### Density, transverse speed of sound and volume per atom of crystals that contain antimony

This table covers 8 crystals that contain antimony. It shows the density, transverse speed of sound and volume per atom of each. The values were computed with PBE, using GPAW 26.7.0.

| crystal | structure | density (g/cm³) | transverse speed of sound (km/s) | volume per atom (Å³) |
|---|---|---|---|---|
| AlGaIn2Sb4 | P-4m2 | 5.1 | 2.128 | 32.9 |
| Ga2InSb3 | I-4m2 | 5.4 | 2.145 | 31.9 |
| Na3Sb | P6_3/mmc | 2.7 | 2.127 | 29.7 |
| AlIn2SbAs2 | I-4m2 | 5.0 | 2.274 | 29.3 |
| Al2SbAs | R3m | 3.9 | 2.923 | 26.7 |
| GaBSbAs | R3m | 5.5 | 3.173 | 21.1 |
| AlBSbAs | P3m1 | 4.6 | 3.393 | 21.1 |
| VRuSb | half-Heusler | 8.3 | 2.419 | 18.3 |

- Crystals with a higher transverse speed of sound mostly have a smaller volume per atom. This is a tendency, not a strict rule.
- An exception: GaBSbAs has a transverse speed of sound of 3.173 km/s, above the 2.419 km/s of VRuSb. Its volume per atom, 21.1 Å³, is larger than the 18.3 Å³ of VRuSb.
- The transverse speed of sound ranges from 2.127 km/s to 3.393 km/s. The low end is Na3Sb. The high end is AlBSbAs.